**Results for films with (001) faces: mean nearest-neighbour distance and surface energy**

Using SevenNet with SevenNet-l3i5, we computed mean nearest-neighbour distance and surface energy for 9 films with (001) faces. The values follow.

| crystal | crystal structure | film | mean nearest-neighbour distance (Å) | surface energy (J/m²) |
|---|---|---|---|---|
| AlGaO3(001) | C2/m | 11.1 Å | 1.80 | 1.1 |
| Nb2CrCN2(001) | Immm | 18.4 Å | 2.08 | 1.9 |
| Co2SiGe(001) | P2_1 | 13.7 Å | 2.30 | 1.6 |
| FeTe2(001) | Pnnm | 7.8 Å | 2.45 | 0.7 |
| Ga3Os(001) | P4_2/mnm | 13.5 Å | 2.47 | 1.0 |
| TaNi3(001) | Pmmn | 9.0 Å | 2.48 | 2.2 |
| TiSi2(001) | Fddd | 10.6 Å | 2.53 | 1.7 |
| Ir(001) | fcc | 21.1 Å | 2.71 | 2.7 |
| SnTe(001) | rock salt | 16.0 Å | 3.09 | 0.2 |

Values of surface energy run from 0.2 J/m² (SnTe(001)) up to 2.7 J/m² (Ir(001)). The mean nearest-neighbour distance and the surface energy show no clear relation in this table. With almost equal mean nearest-neighbour distances of 2.47 Å and 2.48 Å, Ga3Os(001) and TaNi3(001) still differ clearly in surface energy: 1.0 J/m² against 2.2 J/m².